### Point defects in crystals that contain selenium compared by substitution energy, change in volume per atom and distance to the site's neighbours

Calculations with PET-OMat-S+D3(BJ) in UPET 0.3.1 give the substitution energy, change in volume per atom and distance to the site's neighbours of the 9 point defects in crystals that contain selenium collected in the table.

| crystal | crystal structure | defect | substitution energy (eV) | change in volume (%) | mean distance to neighbours (Å) |
|---|---|---|---|---|---|
| Sn3Se4S2 | P3m1 | Hf-doped, cell of 36 atoms | -2.416 | -0.114 | 2.68 |
| InBi3Se6 | Cm | Hf-doped, cell of 30 atoms | -2.149 | -0.681 | 2.71 |
| Na3CaYSe4 | P-43m | La-doped, cell of 36 atoms | -0.459 | 1.472 | 2.91 |
| ZrHf2Se3S3 | P3m1 | Cl-doped, cell of 36 atoms | -0.239 | -0.199 | 2.66 |
| Se | P3_221 | S-doped, cell of 27 atoms | 0.000 | -0.302 | 2.27 |
| Zr2Hf3Se10 | P-3m1 | Te-doped, cell of 45 atoms | 0.826 | 0.682 | 2.87 |
| W4SeS7 | P3m1 | As-doped, cell of 36 atoms | 1.763 | 0.112 | 2.56 |
| WMoSe4 | P-6m2 | Al-doped, cell of 24 atoms | 2.353 | 0.911 | 2.55 |
| Al2SeS | P-6m2 | C-doped, cell of 32 atoms | 5.087 | -2.103 | 1.99 |

Crystals with a higher substitution energy mostly have a smaller distance to the site's neighbours. The tendency has exceptions. One is La-doped Na3CaYSe4, which has a higher substitution energy than Hf-doped Sn3Se4S2 (-0.459 eV against -2.416 eV) but a distance to the site's neighbours of 2.91 Å, larger than the 2.68 Å of Hf-doped Sn3Se4S2. No crystal in the table exceeds C-doped Al2SeS in substitution energy, which reaches 5.087 eV there, and none falls below Hf-doped Sn3Se4S2, at -2.416 eV.

These are neutral defects, and the energies quoted assume that atoms are exchanged with the pure elements.